Calculated values of the change in volume per atom and distance to the site's neighbours are reported here for 13 point defects in crystals that contain selenium. All calculations were carried out in GPAW at the LDA level.

```
crystal      crystal structure                                                                defect  change in volume (%)  mean distance to neighbours (Å)
PbSe                 rock salt                                                               6.25% I                  1.87                           3.2020
HfSe2                CdI2 type                                            Cl-doped, cell of 27 atoms                 -1.05                           2.6421
Zr2Hf2Se5S3               P3m1                                                                20% Cl                 -2.17                           2.6111
ZrSe2                CdI2 type                        25% In, +1% biaxial strain in the (0001) plane                 -1.54                           2.7352
MgSe               zinc blende                                                              12.5% Al                  0.23                           2.4776
Bi2Se3                    R-3m                                                              8.33% Cl                  0.97                           3.0758
Mo2SeS3                 P2_1/m                                                               16.7% P                 -2.30                           2.3943
W4Se5S3                   P3m1                                                                20% Cl                 -0.89                           2.5463
Cd4Te2SeS                 Pmm2                                                                25% Ag                 -3.66                           2.6070
Ti2TeSe2S                P-3m1                                                                 25% P                 -2.96                           2.3722
Pb4Te2SeS                  R3m                                            As-doped, cell of 32 atoms                 -0.26                           2.9385
GaCuSe2                  I-42d  Pb-doped, +0.75% biaxial strain in the (001) plane, cell of 32 atoms                  3.28                           2.8497
Zn5TeSe4                   R3m                                            Bi-doped, cell of 30 atoms                  3.31                           2.8579
```

The smallest distance to the site's neighbours was calculated for Ti2TeSe2S with 25% P and the largest for PbSe with 6.25% I, with values of 2.3722 Å and 3.2020 Å respectively. Crystals with a larger distance to the site's neighbours tend to have a larger change in volume per atom as well. Against the trend, a larger distance to the site's neighbours is found for ZrSe2 with 25% In than for MgSe with 12.5% Al (2.7352 Å and 2.4776 Å), whereas the change in volume per atom of ZrSe2 with 25% In is smaller: -1.54 %, compared with 0.23 %. Averaged over the 6 crystals that contain sulfur, the distance to the site's neighbours is 2.5782 Å, while the remaining crystals average 2.8343 Å.